### Crystals of space group Pmn2_1 that contain silicon: calculated transverse speed of sound, lattice parameter a and longitudinal speed of sound

This table covers 11 crystals of space group Pmn2_1 that contain silicon. The columns give transverse speed of sound, lattice parameter a and longitudinal speed of sound, calculated with MACE-MPA-0 using MACE 0.3.16.

```
crystal     transverse speed of sound (km/s)   a (Å)  longitudinal speed of sound (km/s)
CoNiSiGe                               3.248  3.2820                                 6.0
NiIrSi2                                3.023  3.4129                                 5.7
PdIrSi2                                2.765  3.4906                                 5.3
PdPtSi2                                2.554  3.5040                                 5.0
NiPtSiGe                               2.317  3.5691                                 4.6
Pt2SiGe                                2.052  3.6421                                 4.4
Ti2Ni2SiGe                             3.550  3.7004                                 6.5
Ti2NiIrSi2                             3.204  3.7405                                 6.0
Ti2Pt2SiGe                             2.771  3.8896                                 5.3
TiPtSi2                                1.691  3.9905                                 4.6
ZrPtSi2                                2.217  4.0372                                 4.8
```

Of all entries, Ti2Ni2SiGe has the highest longitudinal speed of sound (6.5 km/s). Pt2SiGe has the lowest (4.4 km/s). As a tendency, a higher longitudinal speed of sound goes with a higher transverse speed of sound. The tendency does not hold for TiPtSi2 and Pt2SiGe. TiPtSi2 has a higher longitudinal speed of sound (4.6 km/s vs. 4.4 km/s). Its transverse speed of sound is nonetheless lower (1.691 km/s vs. 2.052 km/s). The mean longitudinal speed of sound is 4.8 km/s among the 6 crystals that contain platinum. It is 5.9 km/s among the others.

Some of these crystals exist only on paper. Calculations like these cannot show which of them can be made.